The table lists the mean nearest-neighbour distance, density of states near the Fermi level and work function of 6 films with (10-11) faces, which we calculate with AM05 in SIESTA 5.4.2.

| crystal | crystal structure | film | mean nearest-neighbour distance (Å) | DOS within 0.2 eV of the Fermi level (states/eV per atom) | work function (eV) |
|---|---|---|---|---|---|
| Ba2N(10-11) | R-3m | 13.4 Å | 2.612 | 0.440 | 0.2 |
| Li3In2(10-11) | R-3m | 3.9 Å | 2.915 | 0.641 | 2.3 |
| Al3Ni2(10-11) | R-3m | 9.5 Å | 2.399 | 0.593 | 4.1 |
| Ga2Ni7S6(10-11) | – | 12 Å, Ga at the surface | 2.278 | 0.455 | 4.1 |
| Ni3S2(10-11) | – | 12 Å, Ni at the surface | 2.205 | 0.503 | 4.3 |
| Al2Ni7S6(10-11) | – | 12 Å, Al at the surface | 2.225 | 0.518 | 5.0 |

Where the mean nearest-neighbour distance is larger, the work function is usually smaller. One exception involves Li3In2(10-11) and Ba2N(10-11). The mean nearest-neighbour distance of Li3In2(10-11) is larger (2.915 Å against 2.612 Å), but its work function is larger (2.3 eV against 0.2 eV). Of all entries, Li3In2(10-11) has the largest mean nearest-neighbour distance, at 2.915 Å, and Ni3S2(10-11) has the smallest, at 2.205 Å.